# Work function and net spin moment per atom of sheets that contain vanadium, calculated values

Using GPAW 26.7.0 at the PBE level, I obtained the work function and net spin moment per atom of 8 sheets that contain vanadium, as listed below. I took the crystal structures from earlier relaxations with PBEsol.

| crystal | work function (eV) | net moment per atom (μB) |
|---|---|---|
| VSbTe2Se2 | 5.01 | 0.19 |
| Hf3VS8 | 5.87 | 0.08 |
| VCrCl6 | 5.82 | 0.62 |
| Zr2VWSe8 | 5.01 | 0.10 |
| VSbTe4 | 4.94 | 0.18 |
| VCrBr6 | 5.54 | 0.62 |
| VSnSeS3 | 5.62 | 0.12 |
| NbVTe4 | 4.98 | 0.28 |

I find the largest work function for Hf3VS8 (5.87 eV) and the smallest for VSbTe4 (4.94 eV). Knowing the net spin moment per atom of a crystal in this table tells me little about its work function. Of the crystals in the table, 3 contain tellurium. Their mean work function is 4.98 eV, against 5.57 eV for the remaining ones.